# Table of density and volume per atom for crystals that contain iodine

The following table collects the calculated density and volume per atom of 13 crystals that contain iodine. The calculations were carried out in VASP at the PBEsol level.

| crystal | structure | density (g/cm³) | volume per atom (Å³) |
|---|---|---|---|
| La2Ni2I | P-6m2 | 7.0 | 24.88 |
| BiTeI | P3m1 | 6.9 | 37.28 |
| AgI2 | P-4m2 | 5.9 | 33.99 |
| PbTeI6 | P1 | 5.6 | 40.51 |
| YI | P-3m1 | 5.2 | 34.14 |
| CaBI5 | P4/mmm | 5.0 | 32.63 |
| CaSiI6 | R-3 | 4.8 | 35.57 |
| RbCdI3 | cubic perovskite | 4.7 | 40.69 |
| NaScI4 | P4/mmm | 4.6 | 34.83 |
| PbTeI6 | Fm-3m | 4.2 | 54.79 |
| KMgI3 | cubic perovskite | 3.9 | 38.04 |
| CsI | rock salt | 3.9 | 55.89 |
| NaSrI3 | cubic perovskite | 3.3 | 50.12 |

Crystals with a higher density tend to have a smaller volume per atom. The tendency does not hold for BiTeI and CaBI5. With a density of 6.9 g/cm³, BiTeI exceeds CaBI5 (5.0 g/cm³), but the volume per atom of BiTeI, 37.28 Å³, is larger than that of CaBI5, 32.63 Å³. That BiTeI is denser than CaBI5, even with more volume per atom, is explained by the mean atomic masses: 154 u for BiTeI and 98 u for CaBI5. The highest density in the table belongs to La2Ni2I, with 7.0 g/cm³, and the lowest to NaSrI3, with 3.3 g/cm³.